Below are 7 point defects in crystals that contain oxygen. The maximum gap near the Fermi level and substitution energy shown for them are PBE results from CP2K.

| crystal | crystal structure | defect | max. gap near the Fermi level (eV) | substitution energy (eV) |
|---|---|---|---|---|
| LiNbO3 | R3c | Mg-doped, cell of 40 atoms | 3.14 | 0.3 |
| TiGeO4 | Cmmm | V-doped, cell of 24 atoms | 0.50 | 2.1 |
| Li2HfWO6 | R3 | Zn-doped, cell of 40 atoms | 3.02 | 2.9 |
| HfSi2SnO8 | Cmm2 | Cl-doped, cell of 24 atoms | 0.91 | 3.5 |
| WO3 | Im-3 | Ta-doped, cell of 32 atoms | 0.57 | -0.8 |
| ZrHfO4 | P-4m2 | Sc-doped, cell of 24 atoms | 4.32 | 2.6 |
| HfGeO4 | Cmmm | Si-doped, cell of 24 atoms | 1.50 | -2.6 |

Cl-doped HfSi2SnO8 has the highest substitution energy here, 3.5 eV. Si-doped HfGeO4 has the lowest, -2.6 eV. Sorting by substitution energy does not sort the maximum gap near the Fermi level. The two look unrelated in this set of crystals. These are neutral defects. Their energies count atoms as exchanged with the pure elements.